### Silver-doped crystals that contain oxygen: calculated maximum gap near the Fermi level and maximum atomic spin moment

Calculations with r2SCAN in VASP 6.6.1 have given us the maximum gap near the Fermi level and maximum atomic spin moment of 10 silver-doped crystals that contain oxygen, which are set out in the table below.

| crystal | crystal structure | defect | max. gap near the Fermi level (eV) | max. spin moment of an atom (μB) |
|---|---|---|---|---|
| ZnCdO2 | R3m | Ag-doped, cell of 28 atoms | 0.2 | 0.267 |
| Mg2ZnCd3O6 | Cm | Ag-doped, cell of 24 atoms | 0.4 | 0.312 |
| Cd2SnO4 | Pbam | Ag-doped, cell of 28 atoms | 0.5 | 0.408 |
| NaFeO2 | C2/m | Ag-doped, cell of 32 atoms | 0.5 | 4.081 |
| ZnO | wurtzite | Ag-doped, cell of 36 atoms | 0.9 | 0.266 |
| MgZnO2 | R3m | Ag-doped, cell of 32 atoms | 1.2 | 0.305 |
| ZnWO4 | P2/c | Ag-doped, cell of 24 atoms | 1.9 | 0.493 |
| Mg4ZnO5 | C2/m | Ag-doped, cell of 30 atoms | 2.2 | 0.421 |
| HfPbO3 | R3c | Ag-doped, cell of 30 atoms | 3.1 | 0.193 |
| ZnAl2O4 | spinel | Ag-doped, cell of 56 atoms | 3.8 | 0.411 |

The maximum atomic spin moment ranges from 0.193 μB for Ag-doped HfPbO3 up to 4.081 μB for Ag-doped NaFeO2. The maximum atomic spin moment and the maximum gap near the Fermi level do not appear to be connected in any clear way for these crystals.